# On the band gap and electron affinity of films that contain magnesium

The following table lists 9 films that contain magnesium together with their band gap and electron affinity, values that were obtained from r2SCAN+rVV10 calculations carried out in VASP 6.6.1. Before these calculations were carried out, the crystal structures had been relaxed with a different method, PBE.

```
crystal         crystal structure    film  band gap (eV)  electron affinity (eV)
Mg2Sn(111)           antifluorite   7.9 Å          0.705                    2.94
MgSiP2(010)                Pna2_1   8.1 Å          1.821                    4.02
MgZrN2(11-20)                R-3m   6.4 Å          2.002                    2.17
MgO(110)                rock salt   9.0 Å          2.513                    2.40
MgTi2O5(001)                 Cmcm  10.1 Å          2.624                    3.82
MgZnTe2(11-20)               P3m1   4.5 Å          3.212                    2.86
MgS(001)                rock salt  10.4 Å          3.514                    2.37
MgSiO3(10-11)                 R-3   7.9 Å          3.700                    2.13
Sr2MgB2O6(100)               C2/m   8.0 Å          3.858                    0.81
```

On the whole, crystals with a larger electron affinity tend to have a smaller band gap, although the tendency is not without exceptions. An exception can be seen in MgZnTe2(11-20) compared with MgZrN2(11-20), since MgZnTe2(11-20) has a larger electron affinity (2.86 eV as opposed to 2.17 eV) but a larger band gap (3.212 eV as opposed to 2.002 eV). Averaging the band gap separately gives 3.174 eV for the 4 crystals that contain oxygen and 2.251 eV for the rest of the table. MgZrN2(11-20) and MgSiO3(10-11) have nearly the same electron affinity, 2.17 eV and 2.13 eV, yet their values of band gap differ clearly, at 2.002 eV and 3.700 eV. The largest band gap in the table is found for Sr2MgB2O6(100), namely 3.858 eV, and the smallest for Mg2Sn(111), namely 0.705 eV.